## Calculated substitution energy, gap between filled and empty levels and distance to the site's neighbours of molybdenum-doped crystals that contain oxygen

We calculate the substitution energy, gap between filled and empty levels and distance to the site's neighbours of 10 molybdenum-doped crystals that contain oxygen with PBE in VASP 6.6.1, and the table below gives the results.

| crystal | crystal structure | defect | substitution energy (eV) | gap between filled and empty levels (eV) | mean distance to neighbours (Å) |
|---|---|---|---|---|---|
| Sc2AlInO6 | R3 | Mo-doped, cell of 40 atoms | 0.435 | 1.350 | 2.1389 |
| ScAl2InO6 | R3 | Mo-doped, cell of 40 atoms | 5.957 | 0.562 | 2.1282 |
| GaInO3 | R32 | Mo-doped, cell of 40 atoms | 0.673 | 0.000 | 2.1233 |
| MgTa2O6 | P4_2/mnm | Mo-doped, cell of 36 atoms | 3.850 | 0.186 | 1.9909 |
| NbAlO4 | Cmmm | Mo-doped, +2% biaxial strain in the (001) plane, cell of 24 atoms | 2.666 | 0.237 | 1.9869 |
| TaNbO5 | Pm | Mo-doped, cell of 28 atoms | 3.058 | 0.061 | 1.9731 |
| Sb2AsPO10 | C2 | Mo-doped, cell of 28 atoms | −1.904 | 0.113 | 1.9718 |
| Li2TaNbO6 | R-3 | Mo-doped, cell of 40 atoms | 3.649 | 0.000 | 1.9605 |
| K2NbBiO6 | Fm-3m | Mo-doped, cell of 40 atoms | 1.774 | 0.000 | 1.9296 |
| Ba3SrNb2O9 | P-3m1 | Mo-doped, cell of 30 atoms | 3.037 | 0.000 | 1.8901 |

The distance to the site's neighbours ranges from 1.8901 Å for Mo-doped Ba3SrNb2O9 to 2.1389 Å for Mo-doped Sc2AlInO6. Sorting the rows by distance to the site's neighbours shows that the gap between filled and empty levels mostly grows along with it, so a larger distance to the site's neighbours tends to mean a larger gap between filled and empty levels. Mo-doped GaInO3 and Mo-doped Sb2AsPO10 go against this tendency. The distance to the site's neighbours of Mo-doped GaInO3 is larger (2.1233 Å against 1.9718 Å), yet its gap between filled and empty levels is smaller (0.000 eV against 0.113 eV). A close match in distance to the site's neighbours (2.1282 Å for Mo-doped ScAl2InO6, 2.1233 Å for Mo-doped GaInO3) does not carry over to the gap between filled and empty levels, which is 0.562 eV for Mo-doped ScAl2InO6 and 0.000 eV for Mo-doped GaInO3. The 3 crystals that contain indium have a mean distance to the site's neighbours of 2.1301 Å, the others one of 1.9576 Å.